Density of states near the Fermi level, mean nearest-neighbour distance and work function in a set of films with (110) faces

For 15 films with (110) faces we calculated the density of states near the Fermi level, mean nearest-neighbour distance and work function with RPBE, using SIESTA, and the results are collected in the following table.

```
crystal            crystal structure                     film  DOS within 0.2 eV of the Fermi level (states/eV per atom)  mean nearest-neighbour distance (Å)  work function (eV)
SrHg(110)                  CsCl type                    5.7 Å                                                      0.443                                3.296                0.91
KNaAu2(110)                   P4/mmm                   10.7 Å                                                      0.202                                3.163                2.53
LaMg2Ag4Pb(110)                    –  10 Å, Pb at the surface                                                      0.286                                3.029                3.36
LaMgAg2(110)                       –  10 Å, La at the surface                                                      0.846                                2.995                2.12
CaLaMg2Ag4(110)                    –  10 Å, Ca at the surface                                                      0.620                                2.966                2.17
AgAu(110)                     P4/mmm                   10.3 Å                                                      0.241                                2.937                4.20
CrAu4(110)                      I4/m                    4.6 Å                                                      0.434                                2.797                4.69
Li5Ga6In4Ru5(110)                  –  11 Å, In at the surface                                                      0.538                                2.621                3.73
LiGa2Ru(110)                       –  11 Å, Ga at the surface                                                      0.481                                2.595                3.94
Zn2NiPt(110)                       –   9 Å, Ni at the surface                                                      0.406                                2.558                4.19
Li5Ga6Ru5Si4(110)                  –  11 Å, Si at the surface                                                      0.447                                2.554                3.90
Al3Ni5Sn2(110)                     –  10 Å, Sn at the surface                                                      0.596                                2.479                3.78
Al3In2Ni5(110)                     –  10 Å, In at the surface                                                      0.581                                2.478                3.57
AlNi(110)                          –  10 Å, Al at the surface                                                      0.522                                2.467                4.49
Al3Fe2Ni5(110)                     –  10 Å, Fe at the surface                                                      0.721                                2.464                4.21
```

The mean nearest-neighbour distance and the work function mostly move in opposite directions here. The tendency does not hold everywhere. Compare AgAu(110) and Al3In2Ni5(110): the mean nearest-neighbour distance is 2.937 Å for AgAu(110) and 2.478 Å for Al3In2Ni5(110), while the work function is 4.20 eV for AgAu(110) and 3.57 eV for Al3In2Ni5(110), so the work function of AgAu(110) is larger.

The tendency does not hold for CrAu4(110) and Al3Ni5Sn2(110) either. The mean nearest-neighbour distance is larger for CrAu4(110) (2.797 Å) than for Al3Ni5Sn2(110) (2.479 Å), but the work function of CrAu4(110) is larger, 4.69 eV as opposed to 3.78 eV. A similar mean nearest-neighbour distance does not mean a similar work function: CaLaMg2Ag4(110) has 2.966 Å and AgAu(110) has 2.937 Å, but their work functions are 2.17 eV and 4.20 eV.